Debye temperature, elastic constant C12 and elastic constant C33 across a set of crystals of space group P4/mmm

The entries of the following table give the Debye temperature, elastic constant C12 and elastic constant C33 of 10 crystals of space group P4/mmm, as computed with MACE-MPA-0 in MACE 0.3.16.

```
crystal     elastic Debye temperature (K)  C12 (GPa)  C33 (GPa)
Y2ZnRh                             270.23      62.00        111
Co7Cu                              482.02      76.55        269
AgRh3                              345.34      78.41        218
Ba3ZrNb2O9                         470.64      88.47        282
BaHfSO2                            356.59     107.98        135
FeNiAu2                            256.19     119.82        190
ZnFeCo2                            464.79     143.45        217
FePdPt2                            331.80     183.96        303
TiVB2                              830.02     208.91        540
ZrNbN2                             522.38     290.23        546
```

In these crystals, a higher Debye temperature generally goes along with a higher elastic constant C33. A counterexample is provided by ZnFeCo2, whose Debye temperature of 464.79 K is higher than the 331.80 K of FePdPt2, while its elastic constant C33 of 217 GPa is lower than that of FePdPt2, which is 303 GPa. At 830.02 K, the Debye temperature of TiVB2 is highest among these crystals, and at 256.19 K, that of FeNiAu2 is lowest.